# The mean nearest-neighbour distance, surface energy and density of states near the Fermi level of films that contain tungsten

What follows is a table of 13 films that contain tungsten. The mean nearest-neighbour distance, surface energy and density of states near the Fermi level given for each were calculated in the unnamed code with PBEsol.

```
crystal          crystal structure    film  mean nearest-neighbour distance (Å)  surface energy (J/m²)  DOS within 0.2 eV of the Fermi level (states/eV per atom)
TiWO4(100)                   I-4m2   7.8 Å                                 1.88                   1.01                                                        0.1
NbW2CN2(100)                    C2  12.1 Å                                 2.12                   3.38                                                        0.4
Nb2VWO8(010)                  Cmm2  10.2 Å                                 1.93                   1.03                                                        0.4
Rh2WO6(001)               P4_2/mnm   9.0 Å                                 1.91                   1.56                                                        0.6
Al4CuW(110)                   Cmme   6.7 Å                                 2.53                   1.59                                                        0.6
W2C(010)                      Pbcn   6.0 Å                                 2.07                   3.56                                                        0.6
Ti5Ru4W(101)                P4/mmm   9.0 Å                                 2.54                   3.14                                                        0.7
WMoN2(110)                    Pmm2   9.1 Å                                 2.09                   2.04                                                        0.7
NbW8(100)                   I4/mmm   9.5 Å                                 2.64                   4.32                                                        0.7
AlW2(001)                     Fmmm  19.6 Å                                 2.66                   3.90                                                        0.7
V3Al2WC2(11-20)               P3m1   5.8 Å                                 2.13                   3.11                                                        0.8
WMoC(11-20)                   P3m1   4.5 Å                                 2.05                   3.51                                                        0.9
TiW2(100)                     Fmmm   6.3 Å                                 2.60                   3.47                                                        1.3
```

Of all the crystals in the table, AlW2(001) has the largest mean nearest-neighbour distance, 2.66 Å, and TiWO4(100) the smallest, 1.88 Å. As a broad tendency, the crystals with the larger mean nearest-neighbour distance are also those with the higher surface energy, but the tendency admits exceptions. The tendency does not hold for Al4CuW(110) and WMoC(11-20). Here the crystal with the larger mean nearest-neighbour distance, Al4CuW(110) (2.53 Å against 2.05 Å), has the lower surface energy: 1.59 J/m² against 3.51 J/m². Compare NbW2CN2(100) and WMoN2(110), whose mean nearest-neighbour distance values, 2.12 Å and 2.09 Å, nearly coincide. The surface energy is 3.38 J/m² for NbW2CN2(100) and 2.04 J/m² for WMoN2(110), a clear difference.